A table of crystals of three elements with their net spin moment per atom and Fermi velocity

The table below listed the net spin moment per atom and Fermi velocity of 9 crystals of three elements, all calculated with RPBE in SIESTA. The calculations started from structures that had been relaxed with PBE.

```
crystal	structure	net moment per atom (μB)	mean Fermi velocity (×10⁵ m/s)
TiTaCo	P3m1	0.236	1.999
FeCo2Ni	Pmm2	1.662	3.157
TaCoMo	P3m1	0.700	3.353
Al2CoPt	P4/mmm	0.195	6.908
TaCrCo	P3m1	1.079	2.728
MnNi2Sn	Heusler	1.046	4.698
VCo2Si	Heusler	0.745	2.038
Fe2CoPt	R3m	1.893	3.446
VMoN2	P4/mmm	0.173	3.566
```

We found no clear connection between net spin moment per atom and Fermi velocity among these crystals. Reading down the column, we found the largest net spin moment per atom for Fe2CoPt (1.893 μB) and the smallest net spin moment per atom for VMoN2 (0.173 μB).